## Calculated cohesive energies of crystals that contain sulfur

The table below lists the cohesive energies of 12 crystals that contain sulfur, which I calculated with PBEsol in VASP. Before these calculations, I relaxed all structures with r2SCAN+D3(BJ). Note on the mean atomic mass: it follows from the formula and does not depend on the calculations.

```
crystal,cohesive energy (eV/atom),mean atomic mass (u)
InS (R3m),3.6,73.4
SnSeS (P2/m),3.7,76.6
GeS2 (P4_2/nmc),3.9,45.6
SiTeS (Ima2),4.0,62.6
SiSeS (P2/m),4.3,46.4
Si2TeS3 (Cm),4.3,46.7
SO2 (Aea2),4.4,21.4
SiS2 (P4_2/nmc),4.5,30.7
SiS2 (CdI2 type),4.5,30.7
SiS2 (Ibam),4.6,30.7
CS2 (rutile),4.6,25.4
CSO (R3m),5.5,20.0
```

The mean atomic mass and the cohesive energy mostly move in opposite directions in this table: a higher mean atomic mass usually goes with a lower cohesive energy. For SiS2 (Ibam) and SO2, the trend is reversed: SiS2 (Ibam) has the higher mean atomic mass of the two (30.7 u and 21.4 u), but the cohesive energy of SiS2 (Ibam) (4.6 eV/atom) is higher than that of SO2 (4.4 eV/atom). The lowest cohesive energy in this set is that of InS (3.6 eV/atom), and the highest is that of CSO (5.5 eV/atom).